Below are 10 point defects in crystals that contain platinum with their change in volume per atom, density of states near the Fermi level and distance to the site's neighbours, each calculated in the unnamed code using PBEsol.

| crystal | crystal structure | defect | change in volume (%) | DOS within 0.4 eV of the Fermi level (states/eV per atom) | mean distance to neighbours (Å) |
|---|---|---|---|---|---|
| CoPtO2 | R-3m | P-doped, cell of 28 atoms | 3.333 | 0.583 | 2.0523 |
| Co13Pt3 | P-6m2 | Ga-doped, cell of 48 atoms | -0.520 | 1.034 | 2.5446 |
| BaPtSi3 | I4mm | Au-doped, cell of 25 atoms | 0.910 | 0.316 | 2.5598 |
| Ti3PtSi4 | Pm | W-doped, cell of 32 atoms | -0.303 | 0.608 | 2.5870 |
| CoPtSiGe | Pmc2_1 | Ga-doped, cell of 32 atoms | 1.900 | 0.300 | 2.6274 |
| Pt5Rh3 | I4/mmm | Ni-doped, cell of 32 atoms | -0.853 | 1.575 | 2.6909 |
| Pt3Rh | P4/mmm | Cu-doped, +2.4% biaxial strain in the (001) plane, cell of 32 atoms | -0.524 | 1.543 | 2.7278 |
| Pt | fcc | Mg-doped, cell of 27 atoms | -0.161 | 1.328 | 2.7457 |
| ThLaPt4Si4 | Cmmm | As-doped, cell of 30 atoms | 2.170 | 0.421 | 2.7715 |
| Al3Pt2 | P-3m1 | Sn-doped, cell of 45 atoms | 1.022 | 0.183 | 2.8811 |

The highest density of states near the Fermi level belongs to Ni-doped Pt5Rh3 (1.575 states/eV per atom), the lowest to Sn-doped Al3Pt2 (0.183 states/eV per atom). As a rule, where the density of states near the Fermi level is higher, the change in volume per atom is smaller.

Compare P-doped CoPtO2 with Sn-doped Al3Pt2: the density of states near the Fermi level of P-doped CoPtO2 is higher at 0.583 states/eV per atom (against 0.183 states/eV per atom), but its change in volume per atom of 3.333 % is larger than the 1.022 % of Sn-doped Al3Pt2. Splitting the table gives a mean density of states near the Fermi level of 0.411 states/eV per atom for the 4 crystals that contain silicon and 1.041 states/eV per atom for the rest.